The values of density of states near the Fermi level and work function shown here for 8 films with (110) faces come from optB88-vdW calculations carried out in CP2K 2026.2. Before these calculations, all structures had been relaxed using r2SCAN.

| crystal | crystal structure | film | DOS within 0.2 eV of the Fermi level (states/eV per atom) | work function (eV) |
|---|---|---|---|---|
| NbAlRu2(110) | Heusler | 4.3 Å | 0.86 | 4.9 |
| V2In(110) | I4/mmm | 6.7 Å | 1.29 | 4.6 |
| SrPd2BiP(110) | I4mm | 4.4 Å | 0.54 | 3.8 |
| Al2RhIr(110) | P4/mmm | 6.3 Å | 0.47 | 5.2 |
| NbO(110) | Pm-3m | 9.9 Å | 0.62 | 3.4 |
| Nb2Mo3(110) | C2/m | 12.7 Å | 0.81 | 4.3 |
| ZrTiN2(110) | P4/mmm | 4.4 Å | 0.56 | 2.8 |
| La2GaIn(110) | P4/mmm | 8.0 Å | 1.08 | 3.6 |

V2In(110) has the highest density of states near the Fermi level in the table, at 1.29 states/eV per atom, while Al2RhIr(110) has the lowest density of states near the Fermi level, at 0.47 states/eV per atom. We see no consistent pattern between the work function and the density of states near the Fermi level among these entries.